# Computed band gap and electron affinity across films that contain gallium

The band gap and electron affinity of 13 films that contain gallium follow, all computed in the unnamed plane-wave code with r2SCAN+rVV10.

```
crystal           crystal structure    film  band gap (eV)  electron affinity (eV)
Y2ScGaN4(11-20)                 R3m   4.9 Å           0.62                     2.8
Na2GaCoO4(010)                 C2/m   7.3 Å           0.63                     3.2
SrAlGaSe4(101)               P4/nbm   7.2 Å           2.42                     3.5
AlGa3PN3(010)                    Cm   8.3 Å           1.61                     3.7
GaP(110)                zinc blende   3.9 Å           2.12                     3.7
Al3GaP2N2(11-20)               P3m1   7.0 Å           1.80                     3.7
GaInAs2(11-20)                 P3m1  10.4 Å           1.29                     4.0
GaAg2BS4(100)                   I-4   8.2 Å           2.00                     4.0
TaGaO4(010)                    P2/c  11.2 Å           3.71                     4.2
Al4GaP5(100)                   Imm2   7.8 Å           1.72                     4.2
Ga3As2P(100)                  I-4m2  10.0 Å           1.03                     4.2
InGaZnO4(11-20)                 R3m   5.0 Å           1.54                     4.4
AlGaIn3P5(010)                   Cm   6.0 Å           0.88                     4.7
```

Of all entries, TaGaO4(010) has the largest band gap, 3.71 eV, and Y2ScGaN4(11-20) the smallest, 0.62 eV. The band gap and the electron affinity show no clear relation here.